The table lists the mean nearest-neighbour distance and surface energy of 10 films with (110) faces, calculated with PET-OMAD-S in UPET.

| crystal | crystal structure | film | mean nearest-neighbour distance (Å) | surface energy (J/m²) |
|---|---|---|---|---|
| KCl(110) | CsCl type | 7.9 Å | 3.2044 | 0.21 |
| SrMg(110) | CsCl type | 8.9 Å | 3.5039 | 0.41 |
| SrS(110) | rock salt | 12.8 Å | 2.8965 | 0.88 |
| Al3Ag(110) | P2/c | 14.3 Å | 2.7472 | 1.03 |
| ZrTi2N2O(110) | I4mm | 4.4 Å | 2.0923 | 1.08 |
| Ti2CuAu(110) | P4mm | 9.0 Å | 2.5882 | 1.77 |
| Nb(110) | bcc | 9.2 Å | 2.7720 | 2.13 |
| MgSiN2(110) | I-42d | 9.8 Å | 1.8019 | 2.18 |
| HfRu(110) | CsCl type | 9.1 Å | 2.7024 | 2.33 |
| MoB(110) | I4_1/amd | 4.4 Å | 2.0074 | 2.94 |

On the whole, the surface energy falls as the mean nearest-neighbour distance rises, though not in every case. A counterexample is Nb(110), whose mean nearest-neighbour distance of 2.7720 Å is larger than the 2.0923 Å of ZrTi2N2O(110), while its surface energy, 2.13 J/m², is higher than the 1.08 J/m² found for ZrTi2N2O(110). No crystal in the table exceeds the mean nearest-neighbour distance of SrMg(110) (3.5039 Å), and none falls below that of MgSiN2(110) (1.8019 Å). The mean nearest-neighbour distance hardly separates Al3Ag(110) from HfRu(110), at 2.7472 Å and 2.7024 Å, while the surface energy does, at 1.03 J/m² and 2.33 J/m².